## A table of energy above the bulk, mean nearest-neighbour distance, layer spacing and net spin moment per atom for sheets that contain tellurium

For this exercise we take 6 sheets that contain tellurium and tabulate their energy above the bulk, mean nearest-neighbour distance, layer spacing and net spin moment per atom, values that were calculated with rev-vdW-DF2 using VASP 6.6.1.

| crystal | form | energy above the bulk (J/m²) | mean nearest-neighbour distance (Å) | layer spacing (Å) | net moment per atom (μB) |
|---|---|---|---|---|---|
| CrTeSe | 2 layers | 0.46 | 2.542 | 6.2022 | 0.786 |
| CrSiTe3 | 2 layers | 0.32 | 2.538 | 6.8446 | 0.600 |
| Cr2TeSe2 | 3 layers | 0.40 | 2.583 | 9.0931 | 1.200 |
| VTeSe | 2 layers | 0.37 | 2.561 | 6.3033 | 0.293 |
| Mn2TeSe | 2 layers | 0.42 | 2.422 | 6.0973 | 0.708 |
| CrTe2 | 5 layers | 0.56 | 2.684 | 6.1040 | 0.808 |

Of all the crystals in the table, Cr2TeSe2 has the largest layer spacing, 9.0931 Å, and Mn2TeSe the smallest, 6.0973 Å. Broadly speaking, the crystals with a larger layer spacing are those with a lower energy above the bulk, though the link is a tendency rather than a rule. A case that runs against it is CrTeSe, whose layer spacing of 6.2022 Å exceeds the 6.0973 Å of Mn2TeSe, while its energy above the bulk of 0.46 J/m² is higher than the value for Mn2TeSe, 0.42 J/m². The crystals Mn2TeSe and CrTe2 have nearly the same layer spacing, 6.0973 Å and 6.1040 Å, yet their energy above the bulk differs clearly: 0.42 J/m² against 0.56 J/m².